For 9 crystals that contain sulfur, we calculated the Poisson's ratio and volume per atom with PET-OMat-S in UPET, and the results are gathered in the table below.

| crystal | Poisson's ratio | volume per atom (Å³) |
|---|---|---|
| ScMn3S4 (Pm-3m) | 0.246 | 17.1 |
| BePbS2 (P4/mmm) | 0.274 | 21.1 |
| GeSnS2 (P4/mmm) | 0.274 | 22.7 |
| Zn5SeS4 (R3m) | 0.290 | 20.9 |
| Zn5TeS4 (I-4m2) | 0.296 | 21.9 |
| Zn2Cd2TeSeS2 (Amm2) | 0.318 | 26.2 |
| Zn2CdHgS4 (P3m1) | 0.329 | 23.3 |
| Mg4CdS5 (P3m1) | 0.343 | 23.7 |
| CdHg5S6 (P31m) | 0.355 | 26.9 |

There is a general tendency for the volume per atom to be larger in crystals whose Poisson's ratio is higher. An exception appears with Zn5SeS4 and GeSnS2. The volume per atom of Zn5SeS4 is smaller (20.9 Å³, against 22.7 Å³ for GeSnS2), even though Zn5SeS4 has the higher Poisson's ratio (0.290, against 0.274).

For the Poisson's ratio, the two extremes are CdHg5S6, at 0.355, and ScMn3S4, at 0.246. Averaged over the 4 crystals that contain cadmium, the Poisson's ratio is 0.336, compared with 0.276 for the remaining crystals.